This table gives calculated values of volume per atom, heat capacity at 300 K and shear modulus for 6 crystals with the Heusler structure that contain molybdenum. The calculations were done with PET-OMAD-S in UPET. Bear in mind that the mean atomic mass needs no calculation of this kind, since it comes straight from the formula.

```
crystal  volume per atom (Å³)  mean atomic mass (u)  isobaric heat capacity at 300 K (J/(K·mol of atoms))  shear modulus (GPa)
TiTaMo2                15.834                105.18                                                  23.8                   34
NbWMo2                 15.873                117.16                                                  23.4                   91
AlRu2Mo                13.867                 81.27                                                  23.3                   88
Al2NiMo                13.315                 52.15                                                  22.9                   49
TiNbMo2                15.802                 83.17                                                  23.7                   35
TaNbMo2                16.307                116.44                                                  23.8                   54
```

As a rule, crystals with a larger volume per atom also have a higher heat capacity at 300 K, though there are exceptions. Not every pair follows this. The heat capacity at 300 K of NbWMo2 (23.4 J/(K·mol of atoms)) is lower than that of TiTaMo2 (23.8 J/(K·mol of atoms)), even though NbWMo2 has a larger volume per atom, 15.873 Å³ against 15.834 Å³. The 3 crystals that contain niobium have a mean heat capacity at 300 K of 23.6 J/(K·mol of atoms), while the rest have a mean of 23.3 J/(K·mol of atoms).